### Computed electron affinity and band gap of films with (001) faces

This log entry collects the electron affinity and band gap of 6 films with (001) faces, calculated at the PBE level in GPAW.

```
crystal     crystal structure                    film  electron affinity (eV)  band gap (eV)
Si(001)                  C2/m        11.1 Å, H-capped                    3.91          1.082
HfO2(001)                   –  13 Å, O at the surface                    2.35          3.541
TiO2(001)            P4_2/mnm                   8.9 Å                    3.88          2.515
ZnO(001)            rock salt                   8.7 Å                    4.51          0.706
TaNO(001)                C2/m                   6.4 Å                    4.06          1.932
Al2O3(001)               C2/m                  16.5 Å                    3.80          2.758
```

As a rule, though with exceptions, the band gap is smaller in crystals whose electron affinity is larger. Compared with Si(001), TaNO(001) has a larger electron affinity, 4.06 eV against 3.91 eV, and nevertheless a larger band gap, 1.932 eV against 1.082 eV. At the top of the range sits HfO2(001), with a band gap of 3.541 eV. ZnO(001) is at the bottom with 0.706 eV.